### Formation energy, elastic constant C33, density and minimum optical phonon frequency of crystals of space group P3m1

Listed below are the formation energy, elastic constant C33, density and minimum optical phonon frequency of 10 crystals of space group P3m1. All values were obtained from calculations with PET-OMAD-S in UPET 0.3.1.

| crystal | formation energy (eV/atom) | C33 (GPa) | density (g/cm³) | min. optical phonon at Γ (cm⁻¹) |
|---|---|---|---|---|
| Al2InBiAs2 | -0.145 | 101.8 | 5.4 | 32 |
| Zn2HgTe2Se | -0.354 | 87.8 | 6.5 | 25 |
| BeCd3Se2S2 | -0.610 | 118.8 | 5.0 | 29 |
| Nb2WCN2 | -0.900 | 717.7 | 10.7 | 144 |
| Al6As5P | -0.449 | 135.8 | 3.5 | 44 |
| Zn3Te2Se | -0.471 | 97.7 | 5.6 | 38 |
| Si7Ge4PbC4 | 0.245 | 176.6 | 5.0 | 14 |
| ZnCd3Te4 | -0.370 | 77.2 | 5.8 | 25 |
| Zr5HfCN5 | -1.828 | 375.4 | 8.4 | 82 |
| Zr3Hf2NbN6 | -1.828 | 456.6 | 9.8 | 73 |

For most entries, a higher elastic constant C33 is accompanied by a higher minimum optical phonon frequency. An exception is found in Si7Ge4PbC4 and Zn3Te2Se: Si7Ge4PbC4 has the higher elastic constant C33 of the two (176.6 GPa against 97.7 GPa), yet its minimum optical phonon frequency is lower than that of Zn3Te2Se (14 cm⁻¹ against 38 cm⁻¹). The lowest elastic constant C33 is obtained for ZnCd3Te4, with 77.2 GPa, and the highest for Nb2WCN2, with 717.7 GPa.